**Point defects in crystals that contain platinum and their calculated outward shift of the neighbours, density of states near the Fermi level, defect formation energy and maximum shift of a host atom**

Using VASP with r2SCAN, we computed the outward shift of the neighbours, density of states near the Fermi level, defect formation energy and maximum shift of a host atom of 8 point defects in crystals that contain platinum, and the table reports the results.

```
crystal     crystal structure                                               defect  mean outward shift of neighbours (Å)  DOS within 0.4 eV of the Fermi level (states/eV per atom)  defect formation energy (eV)  max. shift of a host atom (Å)
ScTaGa2Pt2             Pmc2_1                  Ga-on-Sc antisite, cell of 24 atoms                                −0.037                                                        0.6                         2.851                          0.405
Pd2Pt2SiGe               Pmmm                  Pt-on-Si antisite, cell of 24 atoms                                 0.137                                                        0.4                         3.172                          0.365
Al8CuPtW2              P4/mmm  W vacancy (next to 8 Al and 2 Pt), cell of 23 atoms                                −0.042                                                        0.3                         2.532                          0.132
Nb3Pt                   Pm-3n                         Nb vacancy, cell of 31 atoms                                −0.029                                                        0.9                         2.272                          0.096
PdPtSi                  I-4m2                         Pt vacancy, cell of 23 atoms                                 0.022                                                        0.4                         2.163                          0.073
Pt2Mo                    Immm                         Mo vacancy, cell of 26 atoms                                −0.002                                                        0.6                         1.378                          0.056
Pt4SiGe                  Cmmm                  Si-on-Ge antisite, cell of 24 atoms                                −0.045                                                        0.3                        −1.040                          0.048
Pt7Sb                   Fm-3m                  Pt-on-Sb antisite, cell of 32 atoms                                −0.008                                                        1.2                         0.286                          0.008
```

Crystals with a higher defect formation energy tend to have a larger maximum shift of a host atom as well, although the trend is not strict. An example that departs from the trend is the Pt-on-Si antisite in Pd2Pt2SiGe. Its defect formation energy of 3.172 eV lies above the 2.851 eV of the Ga-on-Sc antisite in ScTaGa2Pt2, yet its maximum shift of a host atom is smaller: 0.365 Å against 0.405 Å. The defect formation energy ranges from −1.040 eV for the Si-on-Ge antisite in Pt4SiGe to 3.172 eV for the Pt-on-Si antisite in Pd2Pt2SiGe.

Defect energies are for neutral defects, with atoms exchanged with the pure elements.